### Films that contain tantalum compared by mean nearest-neighbour distance and surface energy

The table lists 8 films that contain tantalum with their mean nearest-neighbour distance and surface energy. We calculate all values with PET-OMat-S in UPET 0.3.1.

<table>
<tr><th>crystal</th><th>crystal structure</th><th>film</th><th>mean nearest-neighbour distance (Å)</th><th>surface energy (J/m²)</th></tr>
<tr><td>TaMo(100)</td><td>Cmmm</td><td>11.2 Å</td><td>2.7040</td><td>3.0</td></tr>
<tr><td>ScTaB2(100)</td><td>Pmn2_1</td><td>7.8 Å</td><td>2.0717</td><td>2.6</td></tr>
<tr><td>TiTaN(100)</td><td>Cmmm</td><td>7.0 Å</td><td>2.0936</td><td>2.3</td></tr>
<tr><td>TaMn2(10-10)</td><td>P6_3/mmc</td><td>4.1 Å</td><td>2.4337</td><td>3.1</td></tr>
<tr><td>TaNb2N3(010)</td><td>Amm2</td><td>8.9 Å</td><td>2.1574</td><td>2.7</td></tr>
<tr><td>Ta2W(100)</td><td>Fmmm</td><td>4.8 Å</td><td>2.6571</td><td>2.9</td></tr>
<tr><td>TaNiSi(110)</td><td>half-Heusler</td><td>7.9 Å</td><td>2.3900</td><td>1.8</td></tr>
<tr><td>TaWMo2(110)</td><td>Heusler</td><td>9.0 Å</td><td>2.6807</td><td>2.9</td></tr>
</table>

ScTaB2(100) shows the smallest mean nearest-neighbour distance, 2.0717 Å. TaMo(100) shows the largest, 2.7040 Å. Crystals with a larger mean nearest-neighbour distance mostly have a higher surface energy as well. An exception is TaNiSi(110) against ScTaB2(100). Its mean nearest-neighbour distance is larger (2.3900 Å against 2.0717 Å), yet its surface energy is lower (1.8 J/m² against 2.6 J/m²).